We calculated the volume per atom and density of states near the Fermi level of 14 crystals that contain cobalt with PW91, using SIESTA, and collected the results in the table below. The mean atomic mass needs no calculation of this kind, since the formula fixes it.

| crystal | structure | volume per atom (Å³) | DOS within 0.2 eV of the Fermi level (states/eV per atom) | mean atomic mass (u) |
|---|---|---|---|---|
| Co2PtSi6 | Immm | 14.171 | 0.27 | 53.5 |
| Nb2AlCo | F-43m | 15.601 | 1.20 | 67.9 |
| CoNiSi2 | Pmn2_1 | 12.077 | 0.34 | 43.4 |
| Fe2Co2NiPd3 | P2/m | 13.051 | 0.90 | 75.9 |
| CoNiSn2 | Pnnm | 17.488 | 0.64 | 88.8 |
| LaCo5 | P6/mmm | 14.520 | 1.65 | 72.3 |
| Co2PdSi6 | Immm | 14.111 | 0.28 | 43.6 |
| Co2PI | P-6m2 | 16.283 | 0.86 | 68.9 |
| InCoO3 | P6_3/mmc | 11.547 | 0.62 | 44.4 |
| LaNbCoAu | Amm2 | 21.221 | 0.95 | 121.9 |
| Ti3Co3Si2Ge | P-6 | 13.340 | 0.81 | 49.9 |
| TiTaAlCo | Pmmm | 14.869 | 1.04 | 78.7 |
| VCo2MoP4 | P-6m2 | 13.157 | 0.48 | 48.6 |
| Co2IrSi6 | Immm | 13.927 | 0.38 | 53.2 |

The mean atomic mass and the volume per atom mostly move together here. A crystal with a higher mean atomic mass usually also has a larger volume per atom. For Fe2Co2NiPd3 against Co2PtSi6 it works the other way: the higher mean atomic mass belongs to Fe2Co2NiPd3 (75.9 u against 53.5 u), but the volume per atom of Fe2Co2NiPd3 is smaller (13.051 Å³ against 14.171 Å³). LaCo5 is another exception: its mean atomic mass is higher than that of Nb2AlCo (72.3 u against 67.9 u), yet its volume per atom is smaller (14.520 Å³ against 15.601 Å³). The largest volume per atom in the table belongs to LaNbCoAu (21.221 Å³), and the smallest to InCoO3 (11.547 Å³).